Minimum direct gap, effective electron mass and volume per atom across crystals that contain lead

What we had here were 14 crystals that contain lead, and for each of them we calculated the minimum direct gap, effective electron mass and volume per atom with PBE, using VASP.

| crystal | minimum direct gap (eV) | electron mass (mₑ) | volume per atom (Å³) |
|---|---|---|---|
| SiGe4PbN8 (C2/m) | 0.43 | 0.173 | 10.87 |
| Pb2TeSe (R-3m) | 0.64 | 0.134 | 32.45 |
| Si4GePbN8 (R3m) | 0.98 | 0.326 | 9.92 |
| ZnPb2S3 (I4/mmm) | 1.02 | 0.218 | 24.88 |
| MoPbH2O6 (R-3) | 1.07 | 0.678 | 9.72 |
| Ca2TiPbO6 (Amm2) | 1.10 | 0.548 | 14.49 |
| BaSrHfPbO6 (Pmm2) | 1.54 | 0.278 | 15.20 |
| ZnPb2S3 (P3m1) | 1.60 | 0.557 | 29.47 |
| Sn2Pb4Sb2O13 (Imm2) | 1.76 | 0.299 | 14.65 |
| Cs2Pb2I3Cl3 (P-4m2) | 1.89 | 0.502 | 45.50 |
| SrPb2TeO6 (Fm-3m) | 2.12 | 0.353 | 15.86 |
| Zr3Hf2Pb5O15 (R3m) | 3.07 | 0.366 | 14.87 |
| Be3PbO4 (P-62c) | 3.46 | 1.592 | 10.62 |
| CsNaPb2F6 (R3) | 3.96 | 0.740 | 20.69 |

For volume per atom, the range ran from 9.72 Å³ for MoPbH2O6 up to 45.50 Å³ for Cs2Pb2I3Cl3. Between effective electron mass and volume per atom we found no clear relation in this table.